Point defects in crystals that contain silicon compared by maximum shift of a host atom and maximum gap near the Fermi level

This entry collects calculated values of the maximum shift of a host atom and maximum gap near the Fermi level for 10 point defects in crystals that contain silicon. All calculations were carried out in Quantum ESPRESSO 7.5 at the PBE level.

\begin{tabular}{lrrrr}
\hline
crystal & crystal structure & defect & max. shift of a host atom (Å) & max. gap near the Fermi level (eV) \\
\hline
Si2GeO6 & C2 & Ge-on-Si antisite, cell of 36 atoms & 0.2 & 4.328 \\
TiPtSi & I-4m2 & Pt vacancy, −0.8\% biaxial strain in the (001) plane, cell of 23 atoms & 0.3 & 0.600 \\
LaScSi2O7 & C2 & O vacancy (site 2 of 4), cell of 32 atoms & 0.3 & 3.713 \\
In2Si2O7 & C2/m & Si-on-In antisite, cell of 33 atoms & 0.7 & 2.256 \\
Ge2SiN4 & P2\_1/m & N vacancy (site 3 of 4), cell of 27 atoms & 0.1 & 0.718 \\
Si3GeO8 & C2 & Ge-on-Si antisite (site 2 of 2), cell of 24 atoms & 0.2 & 4.445 \\
Si & P6\_3/mmc & Si interstitial, cell of 37 atoms & 0.1 & 0.340 \\
SiO2 & C2 & O vacancy (site 4 of 8), cell of 23 atoms & 0.4 & 4.761 \\
TiSiC2 & P6\_3mc & C interstitial, cell of 33 atoms & 0.5 & 0.439 \\
SiS2 & I-42d & Si vacancy, cell of 23 atoms & 0.9 & 1.981 \\
\hline
\end{tabular}

Averaged over the 3 crystals that contain germanium, the maximum shift of a host atom is 0.2 Å. For the others it is 0.5 Å. Comparing the maximum shift of a host atom with the maximum gap near the Fermi level across the table reveals no evident trend.